This table gives calculated substitution energy, density of states near the Fermi level and distance to the site's neighbours for 12 hafnium-doped crystals. The calculations used r2SCAN and were run in the unnamed code.

| crystal | crystal structure | defect | substitution energy (eV) | DOS within 0.4 eV of the Fermi level (states/eV per atom) | mean distance to neighbours (Å) |
|---|---|---|---|---|---|
| Ru | hcp | Hf-doped, cell of 36 atoms | -0.508 | 0.808 | 2.737 |
| Ti5Se4 | I4/m | Hf-doped, cell of 27 atoms | 0.313 | 0.733 | 2.732 |
| Sc5Ge3 | P6_3/mcm | Hf-doped, cell of 32 atoms | 0.519 | 0.599 | 2.866 |
| AlNi | CsCl type | Hf-doped, cell of 32 atoms | 3.068 | 0.520 | 2.686 |
| ScAl2 | cubic Laves | Hf-doped, cell of 24 atoms | 0.113 | 0.463 | 3.144 |
| Ca3InO | Pm-3m | Hf-doped, cell of 35 atoms | 0.708 | 0.451 | 2.109 |
| Ta3Nb2VC3 | P3m1 | Hf-doped, cell of 36 atoms | -0.102 | 0.367 | 2.242 |
| NiSi2 | fluorite | Hf-doped, cell of 24 atoms | 3.017 | 0.355 | 2.607 |
| Ta2Nb2C3 | R3m | Hf-doped, cell of 28 atoms | -0.374 | 0.330 | 2.214 |
| ZrN | rock salt | Hf-doped, cell of 32 atoms | 0.072 | 0.309 | 2.251 |
| WMo2C3 | P-6m2 | Hf-doped, cell of 24 atoms | 0.630 | 0.277 | 2.278 |
| NbWCN | Pmm2 | Hf-doped, −4.5% biaxial strain in the (010) plane, cell of 32 atoms | -0.750 | 0.184 | 2.205 |

Values of the density of states near the Fermi level extend from 0.808 states/eV per atom in the case of Hf-doped Ru to 0.184 states/eV per atom in the case of Hf-doped NbWCN. There is a general tendency for the distance to the site's neighbours to be larger when the density of states near the Fermi level is higher. The tendency does not hold for Hf-doped Ca3InO and Hf-doped WMo2C3: Hf-doped Ca3InO has the higher density of states near the Fermi level of the two, 0.451 states/eV per atom against 0.277 states/eV per atom, but its distance to the site's neighbours, 2.109 Å, is smaller than that of Hf-doped WMo2C3, 2.278 Å. Separating the 4 crystals that contain carbon from the rest gives mean density of states near the Fermi level values of 0.289 states/eV per atom and 0.530 states/eV per atom respectively. The defects are neutral, and their energies refer to atoms exchanged with the pure elements.